## Crystals of space group Pnma: formation energy, band gap and mean nearest-neighbour distance

For 9 crystals of space group Pnma, the formation energy, band gap and mean nearest-neighbour distance were calculated with r2SCAN. The calculations were run in VASP, and the results are collected in the table. Unlike the other columns, the mean atomic mass follows directly from the formula.

\begin{tabular}{lrrrr}
\hline
crystal & formation energy (eV/atom) & band gap (eV) & mean nearest-neighbour distance (Å) & mean atomic mass (u) \\
\hline
Al2Os & -0.53 & 0.000 & 2.5801 & 81 \\
Ni3B & -0.25 & 0.000 & 2.0092 & 47 \\
AlIr & -0.72 & 0.000 & 2.5331 & 110 \\
LuScS3 & -2.14 & 1.976 & 2.5875 & 63 \\
CsGeI3 & -1.06 & 2.440 & 3.1249 & 117 \\
SrSnO3 & -2.52 & 2.586 & 2.1555 & 51 \\
BaO2 & -2.12 & 4.021 & 1.8203 & 56 \\
PbCl2 & -1.39 & 4.308 & 2.8570 & 93 \\
YAlO3 & -3.70 & 6.249 & 1.9717 & 33 \\
\hline
\end{tabular}

In general, the mean nearest-neighbour distance is larger where the mean atomic mass is higher. AlIr and LuScS3 go against this. Although the mean atomic mass of AlIr (110 u) is higher than that of LuScS3 (63 u), a smaller mean nearest-neighbour distance is obtained for AlIr: 2.5331 Å against 2.5875 Å. The largest mean nearest-neighbour distance in the table is found for CsGeI3 (3.1249 Å), the smallest for BaO2 (1.8203 Å).